Fermi velocity and density of states near the Fermi level for a set of crystals that contain tungsten

The table below lists the Fermi velocity and density of states near the Fermi level of 6 crystals that contain tungsten, as calculated with WC in ABINIT 10.8.3. The crystal structures had been relaxed with r2SCAN before these calculations were performed. Unlike the other columns, the mean atomic mass is obtained from the formula alone and not from the calculations.

```
crystal  structure  mean Fermi velocity (×10⁵ m/s)  DOS within 0.2 eV of the Fermi level (states/eV per atom)  mean atomic mass (u)
CoPtW2        Pmm2                             4.4                                                      0.587                   155
CuPtW2        Pmm2                             4.0                                                      0.536                   157
WSiC2          R3m                             3.4                                                      0.402                    59
ReW3          Immm                             6.2                                                      0.651                   184
PtIrW2        Pmm2                             5.4                                                      0.486                   189
PtRuW2        Pmm2                             4.2                                                      0.779                   166
```

Of all entries, the Fermi velocity is highest for ReW3 and lowest for WSiC2, the values being 6.2 ×10⁵ m/s and 3.4 ×10⁵ m/s respectively. The Fermi velocity and the mean atomic mass tend to increase together: where the Fermi velocity is higher, the mean atomic mass is mostly higher too. One departure from this pattern concerns CoPtW2 and CuPtW2. The Fermi velocity of CoPtW2 is higher (4.4 ×10⁵ m/s against 4.0 ×10⁵ m/s), while its mean atomic mass is lower (155 u against 157 u).